Table of change in volume per atom and substitution energy for point defects in crystals that contain sulfur

Using CP2K 2026.2 with optB88-vdW, change in volume per atom and substitution energy were computed for 8 point defects in crystals that contain sulfur, and these values make up the table below.

```
crystal    crystal structure                                                               defect  change in volume (%)  substitution energy (eV)
K2SnAs2S6                P-3                                           Mg-doped, cell of 33 atoms                 −0.82                     −0.57
HfSnS4                  P2/m  Nb-doped, +1.5% biaxial strain in the (100) plane, cell of 24 atoms                 −0.05                      1.64
Nb2WMoS8                Pmm2                                           Ta-doped, cell of 24 atoms                  0.06                     −0.18
PtSnS4                 P-3m1   Sb-doped, +2% biaxial strain in the (0001) plane, cell of 24 atoms                  0.17                      0.98
HfTeS                   P3m1                                           As-doped, cell of 27 atoms                  0.37                      1.92
HfWTe3S                 P3m1                                           In-doped, cell of 24 atoms                  1.02                      3.02
TaMoS4                 P-6m2                                            I-doped, cell of 24 atoms                  2.54                      1.50
TiS2                I4_1/amd                                           In-doped, cell of 24 atoms                  3.50                      3.82
```

At the top of the range stands In-doped TiS2, with a change in volume per atom of 3.50 %. At the bottom stands Mg-doped K2SnAs2S6, with −0.82 %. If the rows are compared pairwise, the one with the larger change in volume per atom usually also has the higher substitution energy. Compare Sb-doped PtSnS4 with Nb-doped HfSnS4. With 0.17 % against −0.05 %, Sb-doped PtSnS4 has the larger change in volume per atom, and still its substitution energy is lower: 0.98 eV against 1.64 eV. Another exception appears with I-doped TaMoS4 and As-doped HfTeS: I-doped TaMoS4 has the larger change in volume per atom (2.54 % against 0.37 %), yet its substitution energy is lower than that of As-doped HfTeS (1.50 eV against 1.92 eV).

Defect energies are given for neutral defects, with atoms exchanged with the pure elements.